The table lists 14 crystals of space group Pmmm with their mean nearest-neighbour distance and formation energy. All values were calculated with PBEsol in Quantum ESPRESSO.

| crystal | mean nearest-neighbour distance (Å) | formation energy (eV/atom) |
|---|---|---|
| Ni3Pt | 2.468 | −0.034 |
| FeNi3 | 2.449 | −0.051 |
| Fe3Co3Pt2 | 2.548 | −0.089 |
| TaNbCr4C6 | 2.060 | −0.094 |
| Al7Co | 2.629 | −0.096 |
| AlCu3 | 2.531 | −0.150 |
| Cr3TlB4 | 2.011 | −0.178 |
| Mn2Ni3Pt3 | 2.572 | −0.240 |
| Cr3AlB4 | 1.948 | −0.489 |
| Ti4AlGa3 | 2.768 | −0.500 |
| YAl2InN4 | 2.220 | −0.771 |
| LiLaSnP2 | 2.663 | −0.796 |
| SiGe2SnO8 | 1.870 | −1.893 |
| ZrHfO4 | 2.081 | −3.515 |

The highest formation energy in the table belongs to Ni3Pt, at −0.034 eV/atom. The lowest belongs to ZrHfO4, at −3.515 eV/atom. Knowing the formation energy of a crystal here gives no clear hint about its mean nearest-neighbour distance.